## Calculated minimum optical phonon frequency, elastic constant C12 and maximum zone-centre phonon frequency without LO shift of crystals that contain copper

We calculate the minimum optical phonon frequency, elastic constant C12 and maximum zone-centre phonon frequency without LO shift of 11 crystals that contain copper with PET-MAD-S 1.6, using UPET 0.3.1, and collect the results in the table below.

```
crystal,min. optical phonon at Γ (cm⁻¹),C12 (GPa),"max. phonon at Γ, no LO shift (cm⁻¹)"
Cs2CuBiF6 (P4/mmm),-29.67,30.82,378.5
Cu2AgAsSe4 (I-42m),29.35,56.66,229.0
Cu3SeS2 (P3m1),33.73,74.18,329.0
InCuSe2 (R3m),34.10,45.40,238.3
LaCuPCl (R3m),40.72,25.29,409.2
LiCuBrF (R3m),63.78,35.63,346.6
CuAgPdBi (F-43m),68.54,100.08,116.2
Al6CuPt2 (P-3m1),68.59,86.89,291.3
AlCu2Ag (R-3m),73.07,88.32,297.5
Hf2CuAuSi4 (P-4m2),87.24,99.32,338.7
AlCuPt2 (I-4m2),103.60,184.57,239.3
```

In general, a higher elastic constant C12 goes with a higher minimum optical phonon frequency in this table. Compare Cu2AgAsSe4 and LaCuPCl: the elastic constant C12 is 56.66 GPa for Cu2AgAsSe4 and 25.29 GPa for LaCuPCl, while the minimum optical phonon frequency is 29.35 cm⁻¹ and 40.72 cm⁻¹. So Cu2AgAsSe4 has the higher elastic constant C12 but a lower minimum optical phonon frequency. Split the table into the 3 crystals that contain aluminium and the rest. The mean minimum optical phonon frequency is 81.75 cm⁻¹ in the first group and 40.97 cm⁻¹ in the second. Of all entries, AlCuPt2 shows the highest minimum optical phonon frequency (103.60 cm⁻¹) and Cs2CuBiF6 the lowest (-29.67 cm⁻¹).

In this table, a negative frequency stands for an imaginary one. An imaginary frequency tells you that the structure is not stable in this form.